**Calculated maximum atomic spin moment, degree of spin polarisation near the Fermi level and density of states near the Fermi level for crystals that contain cobalt**

The following table gives maximum atomic spin moment, degree of spin polarisation near the Fermi level and density of states near the Fermi level for 12 crystals that contain cobalt, as calculated by VASP at the revTPSS level.

```
crystal        structure  max. spin moment of an atom (μB)  degree of spin polarisation (%)  DOS within 0.2 eV of the Fermi level (states/eV per atom)
MnCoTe      half-Heusler                              3.55                            100.0                                                       0.40
MnCoS       half-Heusler                              3.44                             99.5                                                       0.65
CoPt           CsCl type                              2.00                             85.6                                                       1.35
TiCo           CsCl type                              1.01                             65.3                                                       0.73
Fe3Co2Pd          P4/mmm                              2.89                             56.1                                                       0.63
BeCo           CsCl type                              0.39                             55.9                                                       0.89
FeCo           CsCl type                              2.77                             53.5                                                       0.62
Co2NiCu4Pt          P4mm                              1.68                             50.5                                                       0.67
Co2Cu4PdPt          P4mm                              1.80                             45.2                                                       0.63
Fe2CoSn            F-43m                              2.70                             25.9                                                       0.68
CoNiB               Fmmm                              0.74                             25.5                                                       0.80
CoNiRu                Cm                              1.56                             14.7                                                       1.22
```

In most cases, the higher the density of states near the Fermi level, the smaller the maximum atomic spin moment. The tendency does not hold for CoPt compared with TiCo. Although CoPt has the higher density of states near the Fermi level (1.35 states/eV per atom, against 0.73 states/eV per atom for TiCo), its maximum atomic spin moment of 2.00 μB is larger than the 1.01 μB of TiCo. Among the crystals listed, density of states near the Fermi level is highest for CoPt and lowest for MnCoTe, with 1.35 states/eV per atom and 0.40 states/eV per atom respectively.